**Electron affinity, band gap and ionisation energy calculated for films that contain germanium**

The following table gathers 10 films that contain germanium. For each of them, the electron affinity, band gap and ionisation energy were obtained by calculation with PBE in SIESTA. A word on the structures: they were relaxed with PBEsol before the calculations reported here.

| crystal | crystal structure | film | electron affinity (eV) | band gap (eV) | ionisation energy (eV) |
|---|---|---|---|---|---|
| SiGeSn(11-20) | P3m1 | 4.2 Å, H-capped | 2.9 | 2.0 | 4.93 |
| Si3GeSn2(100) | Imm2 | 4.1 Å, H-capped | 3.3 | 1.5 | 4.84 |
| SiGe(10-10) | wurtzite | 6.8 Å, H-capped | 3.4 | 1.1 | 4.55 |
| GeSn(110) | zinc blende | 10.8 Å, H-capped | 3.7 | 0.6 | 4.34 |
| Ge4Te2SeS(010) | Cm | 6.0 Å | 4.1 | 0.6 | 4.76 |
| Si2GeSnC2(11-20) | P3m1 | 5.2 Å | 4.3 | 0.0 | 4.40 |
| Al4GeO8(001) | C2/m | 22.7 Å | 4.6 | 2.1 | 6.63 |
| CdCu2GeSe4(100) | I-42m | 14.3 Å | 4.8 | 0.6 | 5.43 |
| TiGeO4(001) | P-42_1m | 5.9 Å | 4.9 | 2.8 | 7.72 |
| GeSnO4(010) | P2_1/c | 7.4 Å | 6.3 | 1.0 | 7.30 |

Crystals with a higher ionisation energy tend to have a larger band gap as well, though the rule is not without exceptions. One departure from the rule is found in CdCu2GeSe4(100), whose ionisation energy of 5.43 eV is higher than the 4.55 eV of SiGe(10-10), while its band gap of 0.6 eV is smaller than the 1.1 eV of SiGe(10-10).

Another departure concerns GeSnO4(010) and SiGeSn(11-20). Although GeSnO4(010) has the higher ionisation energy of the two, 7.30 eV as opposed to 4.93 eV, it shows the smaller band gap: 1.0 eV against 2.0 eV for SiGeSn(11-20). The band gap spans a range from 0.0 eV for Si2GeSnC2(11-20) up to 2.8 eV for TiGeO4(001). If we separate the 3 crystals that contain oxygen from the rest, the mean band gap is 2.0 eV in the first group and 0.9 eV in the second.